## Point defects in crystals that contain zirconium and their calculated distance to the site's neighbours, substitution energy and change in volume per atom

What you see in the table are the distance to the site's neighbours, substitution energy and change in volume per atom of 10 point defects in crystals that contain zirconium, calculated with MACE-MPA-0+D3(BJ) using MACE 0.3.16.

```
crystal     crystal structure                      defect  mean distance to neighbours (Å)  substitution energy (eV)  change in volume (%)
Ba2ZrTiO6               Fm-3m  Hf-doped, cell of 40 atoms                            2.063                    -1.349                 1.800
ZrHfSe4                 P-3m1   I-doped, cell of 36 atoms                            2.988                    -0.218                 1.497
ZrTiS4                  P-3m1   P-doped, cell of 24 atoms                            2.583                     2.359                -1.448
ZrHfTi2O8                Cmm2  Cl-doped, cell of 24 atoms                            2.485                     2.678                 5.734
ZrHf3Se3S5                 Pm   I-doped, cell of 24 atoms                            2.947                     0.507                 3.096
ZrO2                   P2_1/c   S-doped, cell of 24 atoms                            2.557                     4.223                 2.912
ZrHfO4                   Pban   Y-doped, cell of 24 atoms                            2.285                     1.983                 2.245
Zr2HfSeS5                P3m1  Bi-doped, cell of 36 atoms                            3.068                     1.740                 0.935
ZrHfSe3S3                  Pm  As-doped, cell of 32 atoms                            2.802                     1.901                 0.059
ZrHfSeS3                 P3m1   P-doped, cell of 36 atoms                            2.545                     1.987                -0.701
```

- If you scan the change in volume per atom column, the top value belongs to Cl-doped ZrHfTi2O8 with 5.734 % and the bottom value to P-doped ZrTiS4 with -1.448 %.
- The change in volume per atom and the distance to the site's neighbours seem unrelated for these crystals, at least in any way the table makes clear.
- Averaged over the 4 crystals that contain oxygen, the change in volume per atom is 3.173 %. Over the remaining crystals it is 0.573 %.

The energies refer to neutral defects, where atoms are exchanged with the pure elements.